Calculated quantities: density of states near the Fermi level and Fermi velocity. Set: 16 crystals of two elements. Method: LAK. Program: VASP. Prior to these calculations, all structures were relaxed with r2SCAN. Mean atomic masses are obtained from the formulas, not from the calculations.

\begin{tabular}{lrrr}
\hline
crystal & DOS within 0.2 eV of the Fermi level (states/eV per atom) & mean atomic mass (u) & mean Fermi velocity (×10⁵ m/s) \\
\hline
CuF (I4/mmm) & 0.426 & 41.3 & 2.0 \\
CuRu3 (Pmm2) & 1.159 & 91.7 & 3.0 \\
TiPt (Pmma) & 0.821 & 121.5 & 3.7 \\
AlMo2 (I4/mmm) & 0.752 & 73.0 & 3.7 \\
CoP (WC type) & 0.719 & 45.0 & 3.8 \\
AuPt3 (Cmmm) & 1.091 & 195.6 & 4.2 \\
VPt2 (Immm) & 0.630 & 147.0 & 5.0 \\
TiMo3 (R-3m) & 0.765 & 83.9 & 5.4 \\
CoP (rock salt) & 0.635 & 45.0 & 5.5 \\
BaSi2 (CdI2 type) & 0.252 & 64.5 & 5.7 \\
IrW (Pmma) & 0.576 & 188.0 & 6.0 \\
MoB (Cmcm) & 0.413 & 53.4 & 6.2 \\
Hg2Pd (P4/mmm) & 0.379 & 169.2 & 7.9 \\
SiC (Pmma) & 0.188 & 20.0 & 8.7 \\
AlAg (Cmmm) & 0.232 & 67.4 & 11.2 \\
AlAu2 (I4/mmm) & 0.217 & 140.3 & 12.6 \\
\hline
\end{tabular}

On the whole, density of states near the Fermi level decreases as Fermi velocity increases. Entries with a higher Fermi velocity mostly show a lower density of states near the Fermi level. TiMo3 and CuF deviate from this tendency. TiMo3 has the higher Fermi velocity of the two (5.4 ×10⁵ m/s against 2.0 ×10⁵ m/s), yet its density of states near the Fermi level is higher than that of CuF (0.765 states/eV per atom against 0.426 states/eV per atom).